# Crystals that contain zinc, calculated band gaps

Calculated values (LDA, SIESTA 5.4.2) of the band gaps are tabulated for 9 crystals that contain zinc. Relaxation of the structures had been done with PBEsol in advance. The column of mean atomic mass was obtained from the formula alone.

| crystal | structure | band gap (eV) | mean atomic mass (u) |
|---|---|---|---|
| ZnSiO3 | Ibam | 3.5 | 28.3 |
| Mg5ZnO6 | Cm | 2.7 | 23.6 |
| MgZn2S3 | P3m1 | 2.4 | 41.9 |
| Zn2SeS | R3m | 1.6 | 60.4 |
| ZnNiO2 | R-3m | 0.7 | 39.0 |
| ZnCoPb2S4 | P4/mmm | 0.0 | 83.4 |
| TiZn3 | Cu3Au type | 0.0 | 61.0 |
| Zr4ZnPt | C2/m | 0.0 | 104.2 |
| ZnNi6Ge | P4/mmm | 0.0 | 61.3 |

A mean band gap of 2.3 eV is found for the 3 crystals that contain oxygen, against 0.7 eV for the rest. The band gap and the mean atomic mass tend to move in opposite directions. ZnSiO3 and Mg5ZnO6 run against this. ZnSiO3 has the larger band gap (3.5 eV against 2.7 eV), but its mean atomic mass, 28.3 u, is higher than the 23.6 u of Mg5ZnO6.